### Calculated Young's modulus and mean nearest-neighbour distance of crystals that contain germanium

For 19 crystals that contain germanium, we report the Young's modulus and mean nearest-neighbour distance as obtained from calculations with LDA, run in CP2K 2026.2.

```
crystal            Young's modulus (GPa)  mean nearest-neighbour distance (Å)
Si5Ge2C (P-42m)                    178.7                                2.118
Si5Ge3 (Amm2)                      111.6                                2.352
Ge3Te2S (I4/mmm)                   107.0                                2.739
SiGe2Pb (P-4m2)                     96.6                                2.471
Si7Ge (Pmm2)                       158.7                                2.336
GeS2 (Pa-3)                         67.5                                2.422
Y2Ge2Te5 (P-3m1)                    56.5                                2.941
GeSnBi2Te5 (R3m)                    44.2                                2.989
SiGe2Pb (P3m1)                      97.1                                2.456
Ge3Sn (P-4m2)                      105.1                                2.489
SiGe2Sn (Pmm2)                     113.0                                2.457
Si6GeSn5 (Cm)                       85.3                                2.438
GaGeTe3 (P-31m)                     38.2                                2.581
Ge2Sb2Se5 (P-3m1)                   87.4                                2.767
CoGe (CsCl type)                    90.9                                2.471
GeSn3 (P2/m)                        74.3                                2.630
SiGe2Pb (Pmm2)                      99.5                                2.476
Si7Ge (Pm)                         156.9                                2.332
Ge5Sn2C (R3m)                      122.6                                2.311
```

Of all entries, Si5Ge2C has the highest Young's modulus, at 178.7 GPa, while GaGeTe3 has the lowest Young's modulus, at 38.2 GPa. Looking at the Young's modulus and the mean nearest-neighbour distance side by side, one tends to fall as the other rises: a higher Young's modulus mostly comes with a smaller mean nearest-neighbour distance. An example that runs the other way is Ge3Te2S, whose Young's modulus of 107.0 GPa is higher than the 67.5 GPa of GeS2, while its mean nearest-neighbour distance, 2.739 Å, is larger than the 2.422 Å found for GeS2. The crystals Ge3Sn and Si6GeSn5 likewise depart from the tendency. Although Ge3Sn has the higher Young's modulus of the two, 105.1 GPa against 85.3 GPa for Si6GeSn5, it shows the larger mean nearest-neighbour distance, 2.489 Å against 2.438 Å. The 4 crystals that contain tellurium have a mean Young's modulus of 61.5 GPa, compared with 109.7 GPa for the rest.